Listed below are the volume per atom, band gap and density of 15 crystals that contain tin, as calculated with AM05 using SIESTA.

| crystal | volume per atom (Å³) | band gap (eV) | density (g/cm³) |
|---|---|---|---|
| SiGe8SnC2 (Cm) | 19.9 | 0.0 | 5.2 |
| GeSn (zinc blende) | 29.3 | 0.0 | 5.4 |
| GeSn2C (P3m1) | 22.4 | 0.0 | 6.0 |
| InAg9SnBi (P3m1) | 18.8 | 0.0 | 10.4 |
| YSn3 (Cu3Au type) | 25.2 | 0.0 | 7.3 |
| CdSnSbCl (Amm2) | 25.6 | 0.0 | 6.3 |
| GeSn3 (I-42d) | 25.3 | 0.0 | 7.0 |
| Cu2Sn (P4/nmm) | 15.5 | 0.0 | 8.8 |
| Si2Ge3Sn (I-4m2) | 23.9 | 0.3 | 4.5 |
| SnO2 (Pbcn) | 12.3 | 0.7 | 6.8 |
| TiSnO3 (P4mm) | 13.1 | 1.0 | 5.4 |
| Ba3Sn2O7 (I4/mmm) | 15.7 | 1.5 | 6.7 |
| Mg2SnO4 (Pbam) | 11.5 | 2.6 | 4.8 |
| BaHf2SnO6 (Amm2) | 14.3 | 3.4 | 8.3 |
| Sr2HfSnO6 (I4/m) | 13.5 | 3.9 | 7.0 |

The volume per atom is largest for GeSn (29.3 Å³) and smallest for Mg2SnO4 (11.5 Å³). The volumes per atom and band gaps in the table are broadly anticorrelated: crystals with a larger volume per atom mostly show a smaller band gap. Counter to this tendency, the band gap of Si2Ge3Sn (0.3 eV) is larger than that of Cu2Sn (0.0 eV), even though the volume per atom of Si2Ge3Sn is larger (23.9 Å³ vs 15.5 Å³). The mean volume per atom amounts to 13.4 Å³ for the 6 crystals that contain oxygen and to 22.9 Å³ for all other crystals in the table.